Elastic constant C11 and minimum optical phonon frequency of crystals that contain tin

The table below lists elastic constant C11 and minimum optical phonon frequency for 9 crystals that contain tin. All values were calculated with MACE-MPA-0+D3(BJ) in MACE.

```
crystal,structure,C11 (GPa),min. optical phonon at Γ (cm⁻¹)
Mg2GeSnO6,R3,325,199.40
HfGe2SnO8,I-4,404,124.18
MgSn3O4,I4mm,159,79.33
Hf2SiSnO8,I-4m2,324,58.02
HfZn2SnO6,R3,277,49.10
MgSn3O4,P4mm,103,32.97
MgSn5O6,P4mm,98,28.22
ZnSn3O4,P4mm,90,19.21
SiSn3Se8,P-3m1,97,13.94
```

Crystals with a higher minimum optical phonon frequency mostly have a higher elastic constant C11 as well. It is a tendency, not a strict rule. Compare Mg2GeSnO6 with HfGe2SnO8. Mg2GeSnO6 has the higher minimum optical phonon frequency of the two, 199.40 cm⁻¹ against 124.18 cm⁻¹. Its elastic constant C11 is still lower, 325 GPa against 404 GPa.